## The minimum direct gap, surface energy and mean nearest-neighbour distance of films with (110) faces

This step of the workflow collects the minimum direct gap, surface energy and mean nearest-neighbour distance of 15 films with (110) faces, each calculated with PBEsol using GPAW.

```
crystal       crystal structure    film  minimum direct gap (eV)  surface energy (J/m²)  mean nearest-neighbour distance (Å)
ZnO(110)            zinc blende   4.8 Å                     1.49                  1.091                                1.886
YAsO4(110)             I4_1/amd   7.5 Å                     3.47                  0.876                                1.806
InP(110)            zinc blende   8.3 Å                     1.28                  0.689                                2.520
MgGeAs2(110)              I-42d   4.2 Å                     1.16                  0.565                                2.398
GaAs(110)           zinc blende   4.0 Å                     1.71                  0.563                                2.410
GaCuS2(110)               I-42d   7.5 Å                     1.38                  0.548                                2.238
SrTe(110)             rock salt   4.7 Å                     2.30                  0.539                                3.144
SnSe2(110)                I-42d  10.2 Å                     1.09                  0.518                                2.490
GaSb(110)           zinc blende   4.3 Å                     1.26                  0.472                                2.606
PbTe(110)             rock salt  11.5 Å                     0.38                  0.432                                3.111
InAgS2(110)               I-42d   4.1 Å                     2.14                  0.358                                2.411
TiSnSe4(110)               Imma   7.8 Å                     0.24                  0.297                                2.513
CdSe(110)           zinc blende   4.3 Å                     1.87                  0.293                                2.557
LiI(110)              rock salt  10.5 Å                     3.57                  0.243                                2.842
PbCl2(110)             fluorite   4.9 Å                     3.82                  0.121                                2.716
```

At 3.144 Å, the mean nearest-neighbour distance of SrTe(110) is the largest in this set, while YAsO4(110) has the smallest mean nearest-neighbour distance, 1.806 Å. In this table, a larger mean nearest-neighbour distance mostly goes along with a lower surface energy.

One exception is SrTe(110) compared with TiSnSe4(110): its mean nearest-neighbour distance is larger, 3.144 Å against 2.513 Å, but its surface energy of 0.539 J/m² is higher than the 0.297 J/m² of TiSnSe4(110). For InP(110) the mean nearest-neighbour distance is 2.520 Å, and for TiSnSe4(110) it is 2.513 Å, which is almost the same. The surface energy, on the other hand, is 0.689 J/m² for InP(110) and 0.297 J/m² for TiSnSe4(110).